The table lists the mean nearest-neighbour distance, density of states near the Fermi level, formation energy and density of 11 crystals that contain rhodium, which I calculated with PBEsol in Quantum ESPRESSO.

<table>
<tr><th>crystal</th><th>structure</th><th>mean nearest-neighbour distance (Å)</th><th>DOS within 0.2 eV of the Fermi level (states/eV per atom)</th><th>formation energy (eV/atom)</th><th>density (g/cm³)</th></tr>
<tr><td>Al4CuRh</td><td>C2/m</td><td>2.6020</td><td>0.3</td><td>−0.42</td><td>5.424</td></tr>
<tr><td>Al3Ni2Rh</td><td>P4/mmm</td><td>2.5026</td><td>0.4</td><td>−0.79</td><td>6.809</td></tr>
<tr><td>Al3NiRh2</td><td>P-3m1</td><td>2.5280</td><td>0.6</td><td>−0.90</td><td>7.479</td></tr>
<tr><td>Mn2GaRh</td><td>P4/mmm</td><td>2.5965</td><td>0.7</td><td>−0.07</td><td>8.696</td></tr>
<tr><td>Nb3Rh</td><td>Pm-3n</td><td>2.6284</td><td>0.8</td><td>−0.29</td><td>9.520</td></tr>
<tr><td>Rh4AsP</td><td>R-3m</td><td>2.3822</td><td>0.3</td><td>−0.62</td><td>9.882</td></tr>
<tr><td>RhMo</td><td>WC type</td><td>2.7059</td><td>0.9</td><td>−0.12</td><td>11.550</td></tr>
<tr><td>Cu6PtRh</td><td>P-6m2</td><td>2.5530</td><td>0.6</td><td>−0.02</td><td>11.617</td></tr>
<tr><td>TiRh2W</td><td>P4/mmm</td><td>2.7071</td><td>0.9</td><td>−0.43</td><td>12.583</td></tr>
<tr><td>RhRu</td><td>C2</td><td>2.6340</td><td>0.9</td><td>0.01</td><td>12.632</td></tr>
<tr><td>Ta2CuRh</td><td>I4/mmm</td><td>2.7514</td><td>0.8</td><td>−0.16</td><td>14.711</td></tr>
</table>

The mean nearest-neighbour distance ranges from 2.3822 Å for Rh4AsP to 2.7514 Å for Ta2CuRh. The density of states near the Fermi level and the mean nearest-neighbour distance tend to go together: a higher density of states near the Fermi level mostly comes with a larger mean nearest-neighbour distance. Al3NiRh2 and Al4CuRh go against this. Al3NiRh2 has the higher density of states near the Fermi level of the two (0.6 states/eV per atom against 0.3 states/eV per atom), but its mean nearest-neighbour distance of 2.5280 Å is smaller than the 2.6020 Å of Al4CuRh.